### Substitution energy and density of states near the Fermi level across cobalt-doped crystals

We ran r2SCAN in the unnamed code on 17 cobalt-doped crystals. What came out is the substitution energy and density of states near the Fermi level you see in the table.

| crystal | crystal structure | defect | substitution energy (eV) | DOS within 0.4 eV of the Fermi level (states/eV per atom) |
|---|---|---|---|---|
| ZrV2 | cubic Laves | Co-doped, cell of 24 atoms | −1.5 | 1.448 |
| Fe6Si | R-3m | Co-doped, cell of 28 atoms | −0.2 | 0.577 |
| NiPdSi2 | Pmn2_1 | Co-doped, cell of 32 atoms | −0.2 | 0.275 |
| Ni3PtSi4 | Pm | Co-doped, cell of 32 atoms | −0.1 | 0.268 |
| Hf3Ru2 | P6_3/m | Co-doped, cell of 30 atoms | 0.0 | 0.761 |
| FeSi | CsCl type | Co-doped, cell of 32 atoms | 0.0 | 0.228 |
| NbCuPd6 | P4/mmm | Co-doped, cell of 32 atoms | 0.3 | 0.691 |
| Ti2PdPt9 | P4/mmm | Co-doped, cell of 24 atoms | 0.4 | 0.668 |
| AlNi | R-3m | Co-doped, cell of 32 atoms | 0.6 | 0.511 |
| Os | hcp | Co-doped, cell of 36 atoms | 0.7 | 0.589 |
| Ir3W | P6_3/mmc | Co-doped, cell of 24 atoms | 0.7 | 0.572 |
| Ir5Sn7 | I4mm | Co-doped, cell of 36 atoms | 0.9 | 0.357 |
| IrSn2 | fluorite | Co-doped, cell of 24 atoms | 1.1 | 0.430 |
| V3Pt | Pm-3n | Co-doped, cell of 32 atoms | 1.3 | 1.153 |
| AlRh | CsCl type | Co-doped, cell of 32 atoms | 1.4 | 0.311 |
| In3Pd2 | P-3m1 | Co-doped, cell of 30 atoms | 1.7 | 0.301 |
| LaGa2PtIr | Cmme | Co-doped, cell of 30 atoms | 2.2 | 0.507 |

Compare the substitution energy with the density of states near the Fermi level. There's no clear pattern in this table. For the density of states near the Fermi level, the two ends are Co-doped ZrV2 at 1.448 states/eV per atom and Co-doped FeSi at 0.228 states/eV per atom. There are 4 crystals here that contain silicon. On average their density of states near the Fermi level is 0.337 states/eV per atom, against 0.638 states/eV per atom for the remaining ones. We treat neutral defects only. Atoms are exchanged with the pure elements when we compute the energies.